# Band gaps computed for a set of crystals of four elements

This table gives computed band gaps for 11 crystals of four elements. The calculations used HSE06@PBE as implemented in GPAW. The geometries come from an earlier relaxation with PBEsol. Unlike the other columns, the mean atomic mass comes from the formula.

```
crystal	band gap (eV)	mean atomic mass (u)
Cd5PbTeS5 (Cm)	2.0	88.10
Ga2In4As3P3 (Cm)	0.9	76.37
AlGa8InAs10 (P-4)	1.2	72.44
Na2In2Se3S (Cm)	1.9	68.07
NaPTeSe (R3m)	1.2	65.13
In2Cd3GeO8 (Cm)	1.7	54.82
CaZr2PbO6 (P4mm)	4.1	52.57
LaYNb2O8 (P2)	5.3	45.13
ZnGa4CdO8 (F-43m)	3.6	41.76
SiGe2SnO8 (Cmm2)	3.6	35.00
Mg3ZnS3O (Amm2)	3.3	31.31
```

The band gap spans from 0.9 eV for Ga2In4As3P3 to 5.3 eV for LaYNb2O8. We observe an inverse trend between the mean atomic mass and the band gap. Exceptions may occur. The trend does not hold for Cd5PbTeS5 and NaPTeSe. Cd5PbTeS5 has a mean atomic mass of 88.10 u, which is higher than the 65.13 u of NaPTeSe. Its band gap of 2.0 eV is still larger than the 1.2 eV of NaPTeSe. The trend likewise fails for CaZr2PbO6 and Mg3ZnS3O. With 52.57 u against 31.31 u, CaZr2PbO6 has the higher mean atomic mass. The band gap of CaZr2PbO6 (4.1 eV) is still larger than that of Mg3ZnS3O (3.3 eV). The mean band gap is 3.6 eV over the 6 crystals that contain oxygen. It is 1.4 eV over the remaining crystals.